### Point defects in crystals that contain iron: density of states near the Fermi level and maximum atomic spin moment

Below are density of states near the Fermi level and maximum atomic spin moment of 15 point defects in crystals that contain iron. All values come from PBE calculations in GPAW 26.7.0.

```
crystal    crystal structure                                                             defect  DOS within 0.4 eV of the Fermi level (states/eV per atom)  max. spin moment of an atom (μB)
FeNi4Ru3                R-3m                                                             25% Co                                                      1.350                               2.6
Fe6PdPt               P4/mmm                                                           16.7% Ru                                                      1.247                               2.8
FeSe               NiAs type                                         Sb-doped, cell of 32 atoms                                                      1.104                               2.4
FeTe               NiAs type                                       Fe vacancy, cell of 31 atoms                                                      0.971                               2.2
Fe                       bcc                                                           6.25% Ni                                                      0.926                               2.5
Fe2Co3Pt3              P-4m2  Fe-on-Co antisite (next to 4 Co, 4 Fe and 4 Pt), cell of 32 atoms                                                      0.907                               3.0
FeCoB                   Fmmm                                                            12.5% C                                                      0.858                               2.0
FeNiB                   Amm2                                         Pt-doped, cell of 24 atoms                                                      0.813                               2.1
FeSn                  P6/mmm                                         Sb-doped, cell of 36 atoms                                                      0.781                               2.0
Lu2Al3Fe                R-3m                                       Lu vacancy, cell of 23 atoms                                                      0.772                               2.1
FeCo               CsCl type                                                             25% Ru                                                      0.731                               2.9
TiFeB2                Pmn2_1                                Fe-on-Ti antisite, cell of 32 atoms                                                      0.570                               1.9
Zr2FeB2               P4/mbm                                                              25% C                                                      0.492                               0.8
FeCo3S8                  R-3                                          P-doped, cell of 24 atoms                                                      0.437                               0.8
Al2FeB6                 R-3m                                                           12.5% Ge                                                      0.217                               1.7
```

A larger maximum atomic spin moment generally goes with a higher density of states near the Fermi level in this set. Against this tendency, FeCo with 25% Ru has a larger maximum atomic spin moment than the Fe vacancy in FeTe (2.9 μB against 2.2 μB) and still a lower density of states near the Fermi level (0.731 states/eV per atom against 0.971 states/eV per atom). Likewise, the Fe-on-Co antisite in Fe2Co3Pt3 combines a larger maximum atomic spin moment than FeNi4Ru3 with 25% Co (3.0 μB versus 2.6 μB) with a lower density of states near the Fermi level (0.907 states/eV per atom versus 1.350 states/eV per atom). The mean density of states near the Fermi level is 0.590 states/eV per atom for the 5 crystals that contain boron and 0.923 states/eV per atom for the remainder.